This section reports the band gap and volume per atom of 10 crystals that contain magnesium. The values were computed at the LAK level using VASP.

| crystal | structure | band gap (eV) | volume per atom (Å³) |
|---|---|---|---|
| MgPbSe2 | I4/mcm | 0.60 | 26.18 |
| Mg3Cd3SeS5 | P31m | 2.54 | 25.22 |
| MgCdS2 | P-4m2 | 2.88 | 24.53 |
| MgPbS2 | P4/mmm | 0.39 | 23.81 |
| MgSiAsP | R3m | 0.00 | 22.84 |
| MgCuSb | half-Heusler | 0.00 | 20.44 |
| MgCr2S4 | spinel | 1.86 | 19.35 |
| MgPbO2 | P4/nmm | 2.21 | 18.95 |
| Mg4Se3O | Pm-3m | 2.16 | 18.32 |
| MgGeN2 | I-42d | 3.37 | 12.02 |

No clear trend connects the band gap with the volume per atom here.